This report covers 7 crystals of space group P3m1 that contain carbon. Their density and lattice parameter a were obtained from PBE+D3 calculations carried out with CP2K 2026.2. We list the mean atomic mass as well, but it is fixed by the formula and not computed in these runs.

```json
[
  {"crystal": "Si7SnC8", "mean atomic mass (u)": 26, "density (g/cm³)": 3.86, "a (Å)": 3.14},
  {"crystal": "SiC3", "mean atomic mass (u)": 16, "density (g/cm³)": 3.29, "a (Å)": 2.81},
  {"crystal": "Sn2PbC3", "mean atomic mass (u)": 80, "density (g/cm³)": 7.79, "a (Å)": 3.64},
  {"crystal": "Si5SnC6", "mean atomic mass (u)": 28, "density (g/cm³)": 4.06, "a (Å)": 3.17},
  {"crystal": "Si2GeSnC2", "mean atomic mass (u)": 45, "density (g/cm³)": 4.78, "a (Å)": 3.52},
  {"crystal": "Si9Ge2C", "mean atomic mass (u)": 34, "density (g/cm³)": 2.95, "a (Å)": 3.77},
  {"crystal": "GePbCS", "mean atomic mass (u)": 81, "density (g/cm³)": 6.46, "a (Å)": 3.42}
]
```

- A larger lattice parameter a is usually found in the crystals with a higher mean atomic mass, although not in every case.
- Compare GePbCS with Si9Ge2C. Although GePbCS has a higher mean atomic mass (81 u versus 34 u), its lattice parameter a is smaller (3.42 Å versus 3.77 Å).
- Si9Ge2C has the largest lattice parameter a in the table, at 3.77 Å, and SiC3 has the smallest lattice parameter a, at 2.81 Å.